Table of band gap and longitudinal speed of sound for crystals that contain phosphorus

The table lists the band gap and longitudinal speed of sound of 8 crystals that contain phosphorus. All values were calculated with r2SCAN+rVV10 in the unnamed code.

```json
[
  {"crystal": "Li2MnCoP2", "structure": "P-4m2", "band gap (eV)": 0.0, "longitudinal speed of sound (km/s)": 6.292},
  {"crystal": "Al4As3P", "structure": "Amm2", "band gap (eV)": 1.6, "longitudinal speed of sound (km/s)": 6.465},
  {"crystal": "Al3In3Bi3AsP2", "structure": "Cm", "band gap (eV)": 0.0, "longitudinal speed of sound (km/s)": 3.985},
  {"crystal": "MgSiAsP", "structure": "I2_12_12_1", "band gap (eV)": 1.5, "longitudinal speed of sound (km/s)": 6.294},
  {"crystal": "MgSiP2", "structure": "I-42d", "band gap (eV)": 1.5, "longitudinal speed of sound (km/s)": 7.516},
  {"crystal": "Pb3BPO3", "structure": "P6_3/mmc", "band gap (eV)": 0.0, "longitudinal speed of sound (km/s)": 3.345},
  {"crystal": "RuP2", "structure": "Pnnm", "band gap (eV)": 0.6, "longitudinal speed of sound (km/s)": 8.124},
  {"crystal": "In4As3P", "structure": "Amm2", "band gap (eV)": 0.3, "longitudinal speed of sound (km/s)": 4.354}
]
```

Crystals with a larger band gap mostly have a higher longitudinal speed of sound. One exception is Al4As3P. It has a larger band gap than RuP2 (1.6 eV against 0.6 eV), but a lower longitudinal speed of sound (6.465 km/s against 8.124 km/s).